Below are distance to the site's neighbours and change in volume per atom of 10 point defects in crystals that contain silicon. The values come from MACE-MPA-0 calculations run in MACE.

```
crystal	crystal structure	defect	mean distance to neighbours (Å)	change in volume (%)
TiSi2SnO8	Immm	Sb-doped, cell of 36 atoms	2.01	4.012
FeCoSi4	R-3m	Al-doped, cell of 24 atoms	2.51	3.466
Si5SnC6	P31m	Al-doped, cell of 36 atoms	2.04	0.895
ZnSiAsP	Cc	Ga-doped, cell of 32 atoms	2.41	0.889
Si7Ge5	P3m1	20% Al	2.49	0.742
Si9Ge3N16	P1	O-doped, cell of 28 atoms	1.85	0.716
Si5Ge3Sn3C5	Pm	20% B	1.94	0.522
Pt2SiGe	P2_1/m	6.25% Zn	2.73	0.397
Si3GeO8	P-4	N-doped, cell of 24 atoms	1.65	0.334
SiGe2Sn	P3m1	5.56% As, +2% biaxial strain in the (0001) plane	2.63	-0.032
```

Sb-doped TiSi2SnO8 has the largest change in volume per atom, 4.012 %. SiGe2Sn with 5.56% As has the smallest, -0.032 %. The table gives no clear connection between change in volume per atom and distance to the site's neighbours. The 6 crystals that contain germanium have a mean change in volume per atom of 0.447 %. The others average 2.316 %.